## Table of bulk modulus, Debye temperature and mean nearest-neighbour distance: crystals that contain tantalum

For 16 crystals that contain tantalum, bulk modulus, Debye temperature and mean nearest-neighbour distance were calculated with MACE-MPA-0, using MACE. The table gives the results.

| crystal | bulk modulus (GPa) | elastic Debye temperature (K) | mean nearest-neighbour distance (Å) |
|---|---|---|---|
| TiTaSi2 (Pmm2) | 115 | 329.87 | 2.5979 |
| Ba2TaFeO6 (P4/mmm) | 141 | 459.72 | 2.1731 |
| HfTaPb2O6 (Fm-3m) | 158 | 336.16 | 2.2132 |
| HfTaAlC (P-6m2) | 161 | 399.44 | 2.3903 |
| Ba2TaOsO6 (P4/mmm) | 168 | 381.75 | 2.1852 |
| BaCaTa2O6 (P4/mmm) | 175 | 389.42 | 2.1908 |
| SrTaO3 (cubic perovskite) | 183 | 423.72 | 2.1988 |
| TaVP2 (Imm2) | 202 | 535.15 | 2.4243 |
| TaCoNi3Ge (P3m1) | 215 | 340.74 | 2.3927 |
| TiTaNb2Co8 (R3m) | 221 | 392.84 | 2.5052 |
| Ta2Co11NiMo2 (Amm2) | 231 | 451.85 | 2.4916 |
| Ta8B3C (P422) | 262 | 396.25 | 2.4520 |
| TaNb3C4 (Imm2) | 322 | 452.33 | 2.2722 |
| HfTaNbC3 (I4mm) | 323 | 623.13 | 2.2373 |
| TaNb3C4 (R-3m) | 346 | 662.05 | 2.2394 |
| HfTaNb4N6 (P3m1) | 377 | 601.18 | 2.2328 |

HfTaNb4N6 has the highest bulk modulus in the table, 377 GPa. TiTaSi2 has the lowest, 115 GPa. Crystals with a higher Debye temperature mostly have a higher bulk modulus as well. Against the trend, Ba2TaFeO6 has a higher Debye temperature than TaCoNi3Ge, 459.72 K against 340.74 K, and a bulk modulus that is lower, 141 GPa against 215 GPa. The same break shows for TaVP2 against Ta8B3C. With the higher Debye temperature, 535.15 K against 396.25 K, TaVP2 still has a bulk modulus that is lower, 202 GPa against 262 GPa. These results say nothing about whether each crystal can be made. A few exist only on paper.